### Computed mean nearest-neighbour distance and elastic constant C44 for crystals of three elements

We calculated the mean nearest-neighbour distance and elastic constant C44 of 7 crystals of three elements with WC in SIESTA and list the results below.

\begin{tabular}{lrrr}
\hline
crystal & structure & mean nearest-neighbour distance (Å) & C44 (GPa) \\
\hline
Hg3TeS2 & I-4m2 & 2.61 & 20.81 \\
MgSnAs2 & I-42d & 2.63 & 29.54 \\
In2AsP & P3m1 & 2.58 & 23.10 \\
Ca3AsN & Pm-3m & 2.55 & 51.63 \\
CsLi3S2 & P-3m1 & 2.50 & 5.74 \\
MgPbN2 & R-3m & 2.32 & 82.99 \\
HfZnCu2 & Heusler & 2.63 & 86.93 \\
\hline
\end{tabular}

The mean nearest-neighbour distance and the elastic constant C44 show no clear relation in this table.